**Calculated refractive index, effective electron mass and minimum optical phonon frequency of crystals that contain copper**

In a series of VASP 6.6.1 calculations with PBEsol, the refractive index, effective electron mass and minimum optical phonon frequency were determined for 7 crystals that contain copper, and the table summarizes the outcome.

```
crystal             long-wavelength refractive index  electron mass (mₑ)  min. optical phonon at Γ (cm⁻¹)
CaCu2O2 (I4_1/amd)                               2.6                0.22                               48
CsCu2I3 (Cmcm)                                   2.2                0.25                              −37
Cu2SiO3 (Cmc2_1)                                 2.2                0.72                               65
KNa2CuO2 (I4mm)                                  1.8                0.73                               93
NbCu3S4 (P-43m)                                  2.6                1.20                               92
VCu3Se4 (P-43m)                                  3.0                1.46                               78
VCu3S4 (P-43m)                                   2.7                1.67                               92
```

Crystals with a higher minimum optical phonon frequency tend to have a larger effective electron mass as well, although the trend is not strict. One pair that departs from this trend is KNa2CuO2 and VCu3Se4. Although the minimum optical phonon frequency of KNa2CuO2 is higher (93 cm⁻¹ compared with 78 cm⁻¹), its effective electron mass of 0.73 mₑ is smaller than the 1.46 mₑ found for VCu3Se4. The 3 crystals that contain oxygen have a mean effective electron mass of 0.56 mₑ, while the remaining crystals average 1.15 mₑ.

As recorded in the phonon table that follows, imaginary frequencies are written as negative values. Whenever one appears, the structure cannot be regarded as stable in its present form.